This step of the workflow collects the formation energy, density and volume per atom of 10 crystals of three elements, each calculated with PBE using VASP 6.6.1.

| crystal | formation energy (eV/atom) | density (g/cm³) | volume per atom (Å³) |
|---|---|---|---|
| W3Mo5N8 (P3m1) | -0.349 | 11.6 | 10.21 |
| TiCo2Bi (Heusler) | 0.055 | 10.3 | 15.10 |
| HfNbO4 (P2_1/c) | -2.985 | 7.5 | 12.38 |
| SrSnO3 (Cmcm) | -2.172 | 6.1 | 13.76 |
| Mg4HgO5 (R-3m) | -2.156 | 5.9 | 10.62 |
| Na5In3O4 (Fmmm) | -0.928 | 4.0 | 17.92 |
| Si3Ge2C (Pm) | 0.302 | 3.8 | 17.53 |
| Al2AsP (Pmc2_1) | -0.550 | 3.0 | 22.14 |
| ZnSnH6 (Imma) | 0.330 | 2.7 | 14.87 |
| LiAl5S8 (F-43m) | -1.120 | 2.6 | 18.19 |

- As a general tendency, the density and the volume per atom move in opposite directions: crystals whose density is higher usually have a smaller volume per atom.
- This does not hold for TiCo2Bi and Mg4HgO5. Although TiCo2Bi has the higher density of the two (10.3 g/cm³ against 5.9 g/cm³), its volume per atom is larger, at 15.10 Å³ against 10.62 Å³.
- The atoms of TiCo2Bi take up more room than those of Mg4HgO5, yet TiCo2Bi is denser. The reason is the mean atomic mass, which is 93.68 u for TiCo2Bi and 37.78 u for Mg4HgO5. Since density is this mass divided by the volume per atom, the heavier atoms outweigh the larger volume.
- Na5In3O4 and ZnSnH6 also depart from the tendency: the density is higher for Na5In3O4 (4.0 g/cm³) than for ZnSnH6 (2.7 g/cm³), whereas the volume per atom is larger for Na5In3O4 (17.92 Å³) than for ZnSnH6 (14.87 Å³).
- With a mean atomic mass of 43.62 u against 23.77 u for ZnSnH6, the atoms of Na5In3O4 are heavier on average. This is why Na5In3O4 is the denser of the two even though its volume per atom is larger, since density is the mean atomic mass divided by the volume per atom.
- Looking at the volume per atom column, Al2AsP comes out on top with 22.14 Å³ and W3Mo5N8 at the bottom with 10.21 Å³.